Worked example: distance to the site's neighbours, density of states near the Fermi level and change in volume per atom for point defects in crystals that contain platinum

This exercise uses calculated data for 11 point defects in crystals that contain platinum. The table gives distance to the site's neighbours, density of states near the Fermi level and change in volume per atom, obtained with r2SCAN+rVV10 in VASP.

```
crystal     crystal structure                      defect  mean distance to neighbours (Å)  DOS within 0.4 eV of the Fermi level (states/eV per atom)  change in volume (%)
PtSeS                    P3m1                       25% N                            2.234                                                        0.2                −7.557
Pt4Se7S                    Pm                    14.3% As                            2.505                                                        0.2                −5.130
PtSe2               CdI2 type  Fe-doped, cell of 27 atoms                            2.429                                                        0.2                −3.242
GdPt2Sn              P6_3/mmc                    12.5% Al                            2.627                                                        0.4                −0.881
PtTe                     R-3m  Au-doped, cell of 28 atoms                            2.726                                                        0.4                 0.534
VPtS4                   P-3m1  Sb-doped, cell of 24 atoms                            2.498                                                        0.5                 1.077
PtTeSe                   P3m1  Br-doped, cell of 27 atoms                            2.765                                                        0.3                 2.014
CoNi2PtSi4                 Pm                      25% Ga                            2.496                                                        0.3                 2.578
HfPtSe4                 P-3m1                      25% Sb                            2.632                                                        0.4                 3.293
Ni3PtSi4               Pmc2_1                    12.5% Sn                            2.640                                                        0.3                 4.465
NiPtSi2                Pmn2_1                      25% In                            2.808                                                        0.4                10.485
```

Next we compare the change in volume per atom with the distance to the site's neighbours. Crystals with a larger change in volume per atom mostly have a larger distance to the site's neighbours as well. An exception to the trend: CoNi2PtSi4 with 25% Ga has a larger change in volume per atom than GdPt2Sn with 12.5% Al (2.578 % against −0.881 %), but a smaller distance to the site's neighbours (2.496 Å against 2.627 Å).